**Table of maximum zone-centre phonon frequency without LO shift, formation energy and mean nearest-neighbour distance: crystals of space group Pmm2**

We calculated the maximum zone-centre phonon frequency without LO shift, formation energy and mean nearest-neighbour distance of 9 crystals of space group Pmm2 with SevenNet-0, using SevenNet 0.13.0. The results are collected in the table.

| crystal | max. phonon at Γ, no LO shift (cm⁻¹) | formation energy (eV/atom) | mean nearest-neighbour distance (Å) |
|---|---|---|---|
| TaNb3Co12 | 235 | -0.1926 | 2.480 |
| Fe2Co2Ni3Pt | 238 | -0.0177 | 2.495 |
| Ge8Te3Se3S2 | 238 | -0.1524 | 2.606 |
| CoRu11 | 249 | 0.0388 | 2.573 |
| AlCu6Sn | 271 | -0.0920 | 2.597 |
| CaMgAsI | 274 | -0.9430 | 2.743 |
| AlGaSbAs | 302 | -0.2832 | 2.552 |
| TiSnPb2Se6 | 382 | -0.5763 | 2.603 |
| Sr2NbSbO6 | 735 | -2.3940 | 2.076 |

As a rule, the formation energy is lower where the maximum zone-centre phonon frequency without LO shift is higher, though the rule is not strict. The tendency does not hold for CoRu11 and TaNb3Co12. With 249 cm⁻¹ against 235 cm⁻¹, CoRu11 has the higher maximum zone-centre phonon frequency without LO shift, but with 0.0388 eV/atom against -0.1926 eV/atom, its formation energy is higher. The formation energy ranges from -2.3940 eV/atom for Sr2NbSbO6 to 0.0388 eV/atom for CoRu11.